For 15 crystals of space group Cm that contain oxygen, the net spin moment per atom and mean nearest-neighbour distance were calculated with PBEsol, using VASP, and are listed in the table.

```
crystal,net moment per atom (μB),mean nearest-neighbour distance (Å)
NbVMn2O7,0.91,1.8351
MnInO3,0.00,1.9579
ZrTi2VO8,0.08,1.8561
Mg2ZnCd2CuO6,0.08,1.9980
HfVO4,0.17,1.8716
Sc2Al3InCu3O12,0.13,1.9210
MnZnO2,0.00,1.9706
Ta2FeBiO8,0.42,1.9850
Mn2WSiO7,0.91,1.7762
CaMgMn3O8,0.69,1.9122
HfTiV2O8,0.17,1.8703
Ti2FeRuO6,0.41,1.8618
CoH2O2,0.60,1.1993
GdAl2GaO6,0.70,1.8429
Mg3Zn2CuO6,0.08,1.9580
```

The mean net spin moment per atom is 0.05 μB among the 3 crystals that contain zinc and 0.43 μB among those that do not. In most cases, a crystal whose net spin moment per atom is larger has a smaller mean nearest-neighbour distance. Compare Ta2FeBiO8 with ZrTi2VO8: the net spin moment per atom is 0.42 μB for Ta2FeBiO8 and 0.08 μB for ZrTi2VO8, so Ta2FeBiO8 has the larger net spin moment per atom. Its mean nearest-neighbour distance, however, is larger, 1.9850 Å against 1.8561 Å.